# Crystals of three elements: band gap and effective electron mass

Listed below are 6 crystals of three elements with their band gap and effective electron mass. These are calculated values, obtained with PBEsol+D3(BJ) in VASP 6.6.1. Before these calculations, the structures were relaxed with r2SCAN+D3(BJ). I should add that the mean atomic mass comes from the formula, not from the calculations.

| crystal | structure | band gap (eV) | mean atomic mass (u) | electron mass (mₑ) |
|---|---|---|---|---|
| H16C11O2 | P-1 | 2.8 | 6 | 1.05 |
| H16C11S2 | P-1 | 1.6 | 7 | 2.67 |
| Te2H16C11 | P-1 | 0.3 | 14 | 2.36 |
| Ge2CO2 | I-4m2 | 1.5 | 38 | 0.28 |
| Al3Ga5Se8 | P3m1 | 1.0 | 66 | 0.52 |
| GaInSe2 | P3m1 | 0.4 | 86 | 0.09 |

Crystals with a larger effective electron mass tend, on the whole, to have a lower mean atomic mass. This does not hold for H16C11S2 and H16C11O2. The effective electron mass of H16C11S2 is larger, at 2.67 mₑ against 1.05 mₑ, but its mean atomic mass is higher, at 7 u against 6 u. Of the crystals in the table, 3 contain hydrogen. Their mean effective electron mass is 2.03 mₑ, while that of the others is 0.30 mₑ. Of the crystals in the table, H16C11S2 has the largest effective electron mass, at 2.67 mₑ, and GaInSe2 has the smallest effective electron mass, at 0.09 mₑ.